For 15 crystals that contain lead, the table gives the band gap and density. The calculations used PBEsol as implemented in the unnamed plane-wave code.

```
crystal                    band gap (eV)  density (g/cm³)
Hf2PbC (P6_3/mmc)                    0.0             13.6
PbO2 (Pnma)                          0.0              9.9
SrPb3 (Cu3Au type)                   0.0              9.8
CrPbO3 (cubic perovskite)            0.0              9.1
VPbO3 (cubic perovskite)             0.0              8.9
PbSe (P4/nmm)                        0.2              8.6
PbTe (rock salt)                     0.7              8.3
BaPbO3 (Imma)                        0.3              8.3
PbSe (WC type)                       0.0              8.3
PbZrO3 (R3c)                         3.0              8.1
PbC2 (I4/mmm)                        1.7              7.0
PbS (P6_3/mmc)                       1.3              6.3
CsPb2Br5 (I4/mcm)                    3.0              5.9
PbF2 (anatase)                       4.0              5.9
CsPbBr3 (I4/mcm)                     1.6              4.9
```

At 13.6 g/cm³, the density of Hf2PbC is the highest in the set. The density of CsPbBr3 is the lowest, at 4.9 g/cm³. In general, a larger band gap goes with a lower density, with some exceptions. For PbZrO3 and CsPbBr3 the order is not as expected. PbZrO3 has a larger band gap (3.0 eV against 1.6 eV) and a higher density (8.1 g/cm³ against 4.9 g/cm³).